## Crystals that contain silicon, density and volume per atom

For 15 crystals that contain silicon I computed the density and volume per atom using PBE as implemented in VASP. The values are collected below. The column with mean atomic mass is taken from the formula, not from any calculation.

| crystal | structure | density (g/cm³) | mean atomic mass (u) | volume per atom (Å³) |
|---|---|---|---|---|
| Mo3Si | P-6m2 | 8.6 | 79.0 | 15.34 |
| ZrTiSi4 | Amm2 | 4.5 | 41.9 | 15.59 |
| AlSi5 | P6/mmm | 2.9 | 27.9 | 16.16 |
| Si5N | P3m1 | 2.5 | 25.7 | 17.17 |
| W3Si2 | P4/mmm | 11.1 | 121.5 | 18.16 |
| Sc2Si3 | P-3m1 | 3.0 | 34.8 | 19.31 |
| W2Si3 | Cmmm | 7.7 | 90.4 | 19.55 |
| Zr3SiF2 | P6/mmm | 4.8 | 56.6 | 19.67 |
| TiWSi3 | cubic perovskite | 5.1 | 63.2 | 20.47 |
| Si2Sn | CdI2 type | 4.7 | 58.3 | 20.57 |
| TaSi | zinc blende | 7.2 | 104.5 | 24.03 |
| Si3Sn4 | C2 | 5.2 | 79.9 | 25.68 |
| AuSiSb3 | cubic perovskite | 7.1 | 118.1 | 27.64 |
| Nd3Si2I | R3m | 5.1 | 102.6 | 33.37 |
| SiSn7 | P-43m | 5.2 | 107.4 | 34.43 |

Crystals with a higher mean atomic mass mostly have a higher density as well, though not without exceptions. SiSn7 does not fit this: its mean atomic mass is higher than that of Mo3Si (107.4 u against 79.0 u), yet its density is lower (5.2 g/cm³ against 8.6 g/cm³). Although the atoms of SiSn7 are heavier than those of Mo3Si, SiSn7 is the less dense crystal. Its volume per atom, 34.43 Å³, is large enough compared with 15.34 Å³ to outweigh the extra mass. Mean density: 8.0 g/cm³ over the 3 crystals that contain tungsten, 5.1 g/cm³ over the rest. The density ranges from 2.5 g/cm³ for Si5N to 11.1 g/cm³ for W3Si2.